Mean nearest-neighbour distance and surface energy of films with (010) faces

Each row holds one of 10 films with (010) faces, with its mean nearest-neighbour distance and surface energy as calculated by SevenNet-0+D3(BJ) in SevenNet 0.13.0.

<table>
<tr><th>crystal</th><th>crystal structure</th><th>film</th><th>mean nearest-neighbour distance (Å)</th><th>surface energy (J/m²)</th></tr>
<tr><td>ScAl5N6(010)</td><td>C2/m</td><td>13.2 Å</td><td>1.971</td><td>4.03</td></tr>
<tr><td>HfO2(010)</td><td>P2_1/c</td><td>7.8 Å</td><td>2.013</td><td>2.77</td></tr>
<tr><td>Al2SiGeO7(010)</td><td>Cm</td><td>11.8 Å</td><td>1.720</td><td>1.87</td></tr>
<tr><td>TiSiO4(010)</td><td>Cmmm</td><td>9.5 Å</td><td>1.817</td><td>1.41</td></tr>
<tr><td>ZrHfO4(010)</td><td>P2_1/m</td><td>3.6 Å</td><td>2.022</td><td>1.20</td></tr>
<tr><td>TiGeO4(010)</td><td>Cmmm</td><td>12.9 Å</td><td>1.875</td><td>1.03</td></tr>
<tr><td>Au2O3(010)</td><td>Fdd2</td><td>12.8 Å</td><td>1.998</td><td>1.01</td></tr>
<tr><td>Ta2O5(010)</td><td>Cmmm</td><td>19.7 Å</td><td>1.940</td><td>0.85</td></tr>
<tr><td>V2O5(010)</td><td>Pmmn</td><td>11.6 Å</td><td>1.720</td><td>0.74</td></tr>
<tr><td>CsPbBr3(010)</td><td>Pnma</td><td>9.1 Å</td><td>3.008</td><td>0.25</td></tr>
</table>

The mean nearest-neighbour distance varies without any clear dependence on the surface energy.